# Data for crystals of three elements: Poisson's ratio and density

Listed here are the Poisson's ratio and density of 6 crystals of three elements, each value calculated with SevenNet-l3i5 in SevenNet.

| crystal | structure | Poisson's ratio | density (g/cm³) |
|---|---|---|---|
| Ta3Si2Ge4 | C222 | 0.2887 | 10.31 |
| In4AsP3 | P-43m | 0.2689 | 4.78 |
| AlGaO3 | R3c | 0.2811 | 5.13 |
| GaWN2 | P6_3/mmc | 0.4373 | 10.97 |
| Zr3HfO8 | C222 | 0.3969 | 5.46 |
| ScAlO3 | R3c | 0.2788 | 3.96 |

Crystals with a higher Poisson's ratio mostly have a higher density as well. I note Zr3HfO8 and Ta3Si2Ge4 as one departure from the rule. The Poisson's ratio of Zr3HfO8 (0.3969) is higher than that of Ta3Si2Ge4 (0.2887), and still its density, 5.46 g/cm³, is lower than 10.31 g/cm³. The Poisson's ratio of GaWN2, 0.4373, is the highest in the table, and that of In4AsP3, 0.2689, is the lowest.